Listed are 12 crystals of space group C2/m that contain oxygen. For each, mean nearest-neighbour distance, band gap and density were calculated with LDA, using CP2K 2026.2.

| crystal | mean nearest-neighbour distance (Å) | band gap (eV) | density (g/cm³) |
|---|---|---|---|
| MgP2O6 | 1.5800 | 4.92 | 3.10 |
| MgAs2O6 | 1.7252 | 2.35 | 4.18 |
| V2Cd2O7 | 1.7935 | 2.31 | 4.87 |
| MgSb2O6 | 1.9428 | 0.99 | 5.45 |
| La2YCu3O6 | 1.9307 | 2.49 | 5.47 |
| Y2ScAg3O6 | 2.0696 | 2.41 | 6.00 |
| Zr6Al2CO | 2.3707 | 0.00 | 6.21 |
| La4Y2O9 | 2.2932 | 3.78 | 6.53 |
| Zn2Sn3O8 | 2.0067 | 1.46 | 6.56 |
| In3Ag5O4 | 2.2624 | 0.00 | 7.34 |
| Bi4SbIO4 | 2.4945 | 0.00 | 9.42 |
| Bi4INO4 | 2.3377 | 0.19 | 9.45 |

For MgP2O6 4.92 eV, MgAs2O6 2.35 eV, MgSb2O6 0.99 eV, where only one element changes down its group, each step lowers band gap. The data show a general tendency for band gap to fall as mean nearest-neighbour distance rises. The tendency does not hold for La4Y2O9 compared with V2Cd2O7. Although La4Y2O9 has the larger mean nearest-neighbour distance (2.2932 Å, against 1.7935 Å for V2Cd2O7), its band gap of 3.78 eV is larger than the 2.31 eV of V2Cd2O7. Likewise, La2YCu3O6 (mean nearest-neighbour distance 1.9307 Å, band gap 2.49 eV) and MgAs2O6 (mean nearest-neighbour distance 1.7252 Å, band gap 2.35 eV) do not follow the tendency: La2YCu3O6 has the larger mean nearest-neighbour distance, but its band gap is larger. For the 3 entries that contain yttrium, the mean band gap is 2.89 eV. It is 1.36 eV for all other entries. With LDA, calculated band gaps tend to be smaller than those measured. These calculations do not show whether all of these crystals can be made. Some exist only on paper.